For 7 crystals of space group Immm that contain antimony, we calculated the lattice parameter b, density and lattice parameter a with SevenNet-l3i5, running SevenNet. Here is what came out. The mean atomic mass in the table follows from the formula alone, so no calculation was needed for it.

| crystal | b (Å) | mean atomic mass (u) | density (g/cm³) | a (Å) |
|---|---|---|---|---|
| Li9BiSb2 | 6.616 | 42.91 | 3.95 | 4.67 |
| InSbTe3 | 6.304 | 123.88 | 6.39 | 4.47 |
| BiSbTe3 | 6.353 | 142.71 | 7.04 | 4.47 |
| Sb2Te3 | 6.310 | 125.26 | 6.41 | 4.41 |
| GaSbTe3 | 6.174 | 114.86 | 6.29 | 4.39 |
| Y3Sb2As | 6.110 | 97.53 | 5.72 | 4.28 |
| ScSbTe3 | 6.116 | 109.90 | 5.85 | 4.20 |

On the whole, the lattice parameter b follows the lattice parameter a upward, although some crystals may not fit the trend. A case that breaks the pattern is InSbTe3 next to Sb2Te3. Its lattice parameter a is larger, 4.47 Å compared with 4.41 Å, and still its lattice parameter b is smaller, 6.304 Å compared with 6.310 Å.